### Comparing density of states near the Fermi level and distance to the site's neighbours across point defects in crystals that contain platinum

This table lists the density of states near the Fermi level and distance to the site's neighbours of 11 point defects in crystals that contain platinum. The values were calculated with PBE in VASP.

| crystal | crystal structure | defect | DOS within 0.4 eV of the Fermi level (states/eV per atom) | mean distance to neighbours (Å) |
|---|---|---|---|---|
| AlCuPt2 | P4/mmm | 25% Sn | 0.24 | 2.793 |
| Ni3PtSi4 | Pm | 16.7% Co, −1.2% biaxial strain in the (010) plane | 0.29 | 2.478 |
| Pt2Si | I4/mmm | In-doped, cell of 24 atoms | 0.29 | 2.670 |
| Zn2Pt | antifluorite | Cu-doped, cell of 24 atoms | 0.33 | 2.556 |
| PdPt3Si4 | Pm | 25% As | 0.33 | 2.728 |
| Mg2Pt | antifluorite | Sn-doped, cell of 24 atoms | 0.36 | 2.705 |
| NaLiPt4 | F-43m | Pb-doped, cell of 24 atoms | 0.38 | 3.195 |
| Pt2B | P6_3/mmc | 25% Ir | 0.50 | 2.178 |
| LaPt5 | P6/mmm | 3.33% Cu | 0.67 | 2.677 |
| FeNiPt2 | P4/mmm | 12.5% Al | 1.07 | 2.703 |
| Ni7Pt | Fm-3m | Al-doped, cell of 32 atoms | 1.49 | 2.557 |

I could not find a clear trend between the distance to the site's neighbours and the density of states near the Fermi level in this table. The distance to the site's neighbours of Sn-doped Mg2Pt (2.705 Å) is almost equal to that of FeNiPt2 with 12.5% Al (2.703 Å). Yet the density of states near the Fermi level differs clearly, with 0.36 states/eV per atom for Sn-doped Mg2Pt and 1.07 states/eV per atom for FeNiPt2 with 12.5% Al. Pb-doped NaLiPt4 has a distance to the site's neighbours of 3.195 Å. This is the largest distance to the site's neighbours in the table. Pt2B with 25% Ir has the smallest distance to the site's neighbours, at 2.178 Å.